A table of distance to the site's neighbours and maximum gap near the Fermi level for tin-doped crystals that contain phosphorus

I ran PBE calculations in VASP 6.6.1 for 11 tin-doped crystals that contain phosphorus, and the table below gives the distance to the site's neighbours and maximum gap near the Fermi level that came out of them.

\begin{tabular}{lrrrr}
\hline
crystal & crystal structure & defect & mean distance to neighbours (Å) & max. gap near the Fermi level (eV) \\
\hline
AlGaSbP & I2\_12\_12\_1 & Sn-doped, cell of 32 atoms & 2.729 & 0.23 \\
AlInAsP & P3m1 & Sn-doped, cell of 36 atoms & 2.685 & 0.63 \\
Al7As5P2 & R3m & Sn-doped, cell of 42 atoms & 2.660 & 1.11 \\
Al3As2P & I-4m2 & Sn-doped, cell of 30 atoms & 2.655 & 1.46 \\
Ga6AsP5 & Cm & Sn-doped, cell of 36 atoms & 2.602 & 0.54 \\
Al3Ga3AsP5 & Cm & Sn-doped, cell of 24 atoms & 2.578 & 1.22 \\
Al3GaAsP3 & Pmm2 & Sn-doped, cell of 32 atoms & 2.571 & 1.41 \\
GaInP2 & R3m & Sn-doped, −1\% biaxial strain in the (0001) plane, cell of 32 atoms & 2.556 & 0.50 \\
Al2GaInP4 & P-42m & Sn-doped, cell of 32 atoms & 2.549 & 1.43 \\
AlGa2P3 & P3m1 & Sn-doped, cell of 24 atoms & 2.544 & 1.27 \\
Al6As3P2N & P31m & Sn-doped, cell of 36 atoms & 2.349 & 0.55 \\
\hline
\end{tabular}

The largest maximum gap near the Fermi level belongs to Sn-doped Al3As2P and the smallest maximum gap near the Fermi level belongs to Sn-doped AlGaSbP, with values of 1.46 eV and 0.23 eV. Between the maximum gap near the Fermi level and the distance to the site's neighbours I can see no clear relation in this table.